We calculate the density, formation energy and mean nearest-neighbour distance of 10 crystals that contain phosphorus. We use PBEsol and run the calculations in VASP. The table below shows the results. No calculation gives the mean atomic mass. We take it from the formula.

| crystal | density (g/cm³) | formation energy (eV/atom) | mean atomic mass (u) | mean nearest-neighbour distance (Å) |
|---|---|---|---|---|
| V2PC (P6_3/mmc) | 5.57 | -0.80 | 36 | 2.14 |
| GaIn4Sb2P3 (Cm) | 5.22 | -0.13 | 87 | 2.54 |
| AlIn4SbP4 (I-4) | 4.72 | -0.22 | 73 | 2.49 |
| Mg4PbSb2P2 (P4/mmm) | 4.26 | -0.19 | 68 | 2.67 |
| Li2NbPO6 (R3) | 4.09 | -2.38 | 23 | 1.81 |
| Al4InAs3P2 (R3m) | 3.70 | -0.40 | 51 | 2.43 |
| Al4SbAs2P (I-42m) | 3.60 | -0.37 | 51 | 2.44 |
| LaP3O9 (C222_1) | 3.45 | -2.63 | 29 | 1.59 |
| Mg6As2PBr3 (R32) | 3.11 | -0.78 | 47 | 2.66 |
| NaPF6 (R-3) | 2.64 | -2.78 | 21 | 1.71 |

- At the top of the mean nearest-neighbour distance scale stands Mg4PbSb2P2, with 2.67 Å. At the bottom stands LaP3O9, with 1.59 Å.
- The table shows a trend. The mean nearest-neighbour distance is usually larger in crystals whose formation energy is higher.
- Mg6As2PBr3 has a formation energy of -0.78 eV/atom and a mean nearest-neighbour distance of 2.66 Å. AlIn4SbP4 has a higher formation energy, -0.22 eV/atom. Its mean nearest-neighbour distance, 2.49 Å, is nonetheless smaller. This pair goes against the trend.